# Crystals of space group P6/mmm: elastic constant C11 and shear modulus

For 8 crystals of space group P6/mmm, the elastic constant C11 and shear modulus were calculated with PET-OMat-S in UPET 0.3.1 and collected in the table below.

| crystal | C11 (GPa) | shear modulus (GPa) |
|---|---|---|
| TaB2 | 593.91 | 200.37 |
| MgCo6Sn6 | 194.49 | 49.70 |
| Ta | 296.77 | 38.05 |
| VB2 | 659.25 | 232.61 |
| NbB2 | 563.91 | 202.99 |
| CaHfNi10 | 251.19 | 75.46 |
| WB2 | 520.61 | 113.43 |
| ZrCo3P2 | 305.35 | 77.19 |

In most pairs of crystals, the one with the higher elastic constant C11 also had the higher shear modulus. An example that did not follow was TaB2 against NbB2. The elastic constant C11 was 593.91 GPa for TaB2 and 563.91 GPa for NbB2, yet the shear modulus of TaB2 (200.37 GPa) was lower than that of NbB2 (202.99 GPa). The series VB2 232.61 GPa, NbB2 202.99 GPa, TaB2 200.37 GPa differed in only one element, taken from successive rows of one group, and its shear modulus decreased step by step. The highest shear modulus in the table belonged to VB2 (232.61 GPa), the lowest to Ta (38.05 GPa). Averaged over the 4 crystals that contain boron, the shear modulus was 187.35 GPa. For the remaining crystals the mean was 60.10 GPa.